Calculated volume per atom and density for 13 crystals of space group Cmmm (PET-OMAD-S, UPET). Mean atomic masses were taken from the formulae and are not outputs of the runs.

```
crystal	mean atomic mass (u)	volume per atom (Å³)	density (g/cm³)
MgSn2PbTe4	122.4	30.24	6.7
WMoSe6	94.2	31.39	5.0
HfTaSi2	103.9	16.30	10.6
PtIr7	192.6	14.14	22.6
TaPO4	46.0	9.54	8.0
Nb2O5	38.0	13.77	4.6
ZrHfSe4	97.6	25.52	6.4
TiTa2NbRu4	113.4	15.13	12.4
YInN2	57.9	13.45	7.2
Ti4CN3	30.7	9.41	5.4
MoPbS4	71.9	23.03	5.2
Sc7GaN8	31.0	10.94	4.7
Ba3ZrTi2O9	49.5	13.24	6.2
```

Of all entries, WMoSe6 shows the largest volume per atom (31.39 Å³) and Ti4CN3 the smallest (9.41 Å³). The mean atomic mass broadly follows the volume per atom: a larger volume per atom usually comes with a higher mean atomic mass. The trend fails for WMoSe6 and PtIr7. Although the volume per atom of WMoSe6 is larger (31.39 Å³, against 14.14 Å³), its mean atomic mass is lower, at 94.2 u against 192.6 u. Taking only the 3 crystals that contain nitrogen gives a mean volume per atom of 11.27 Å³. All other entries give 19.23 Å³.